Calculated mean nearest-neighbour distance and maximum atomic spin moment of elemental crystals

For 11 elemental crystals, the mean nearest-neighbour distance and maximum atomic spin moment were calculated with r2SCAN, using VASP, and are collected in the following table.

| crystal | structure | mean nearest-neighbour distance (Å) | max. spin moment of an atom (μB) |
|---|---|---|---|
| Gd | hcp | 3.622 | 7.083 |
| Fe | bcc | 2.477 | 2.692 |
| Fe | I4/mmm | 2.417 | 2.511 |
| Co | bcc | 2.424 | 1.966 |
| Co | Fd-3m | 2.416 | 1.959 |
| Co | P6_3/mmc | 2.469 | 1.852 |
| Tm | hcp | 3.586 | 1.371 |
| Ti | bcc | 2.816 | 1.012 |
| Ir | bcc | 2.686 | 0.781 |
| Rh | bcc | 2.648 | 0.780 |
| Ni | P6_3/mmc | 2.458 | 0.743 |

The maximum atomic spin moment ranges from 0.743 μB for Ni to 7.083 μB for Gd. No clear tendency is found when the maximum atomic spin moment is compared with the mean nearest-neighbour distance in this set. Although their mean nearest-neighbour distances are nearly the same, 3.622 Å for Gd and 3.586 Å for Tm, the two differ clearly in maximum atomic spin moment: 7.083 μB for Gd, 1.371 μB for Tm.